**Comparing density of states near the Fermi level, surface energy, work function and mean nearest-neighbour distance across films that contain platinum**

Here we look at 13 films that contain platinum. Their density of states near the Fermi level, surface energy, work function and mean nearest-neighbour distance were calculated with PBE, using the unnamed code, and are given in the table.

| crystal | crystal structure | film | DOS within 0.2 eV of the Fermi level (states/eV per atom) | surface energy (J/m²) | work function (eV) | mean nearest-neighbour distance (Å) |
|---|---|---|---|---|---|---|
| Mg2PdPt(010) | C2/m | 4.5 Å | 0.5 | 1.143 | 3.88 | 2.680 |
| PtAs2(10-11) | P-3m1 | 15.7 Å | 0.5 | 0.483 | 4.72 | 2.503 |
| PtSn3Te8(10-10) | P-3m1 | 11.1 Å | 0.6 | 0.291 | 4.89 | 2.875 |
| Li2Ga4PtRh(10-10) | R-3m | 6.3 Å | 0.5 | 1.015 | 4.10 | 2.581 |
| NiPtSi2(010) | Pmc2_1 | 5.9 Å | 0.6 | 1.928 | 4.74 | 2.323 |
| Fe2Ni9Pt(0001) | P-3m1 | 12.4 Å | 1.1 | 2.114 | 5.06 | 2.501 |
| LaInPt(10-10) | P-62m | 20.2 Å | 0.8 | 1.029 | 2.93 | 2.936 |
| GaIn5Pt3(100) | I-4m2 | 9.1 Å | 0.5 | 0.775 | 4.29 | 2.696 |
| AuPtSn2(11-20) | P-3m1 | 4.3 Å | 0.3 | 0.532 | 4.13 | 2.712 |
| Ni3Pt(111) | Cu3Au type | 8.4 Å | 1.7 | 1.759 | 5.19 | 2.542 |
| PtTeSe(11-20) | P3m1 | 9.8 Å | 0.4 | 0.740 | 4.96 | 2.528 |
| VCrPt4(100) | C2/m | 16.8 Å | 0.9 | 1.985 | 5.01 | 2.675 |
| Li2PtSb(110) | F-43m | 13.5 Å | 0.3 | 0.612 | 4.04 | 2.658 |

Crystals with a higher surface energy mostly also have a higher density of states near the Fermi level. PtTeSe(11-20) and PtSn3Te8(10-10) depart from this pattern. The surface energy is higher for PtTeSe(11-20) (0.740 J/m²) than for PtSn3Te8(10-10) (0.291 J/m²), yet the density of states near the Fermi level of PtTeSe(11-20), at 0.4 states/eV per atom, is lower than the 0.6 states/eV per atom found for PtSn3Te8(10-10). We split the table into the 3 crystals that contain nickel and the others. The mean surface energy is 1.934 J/m² for the first group and 0.861 J/m² for the second.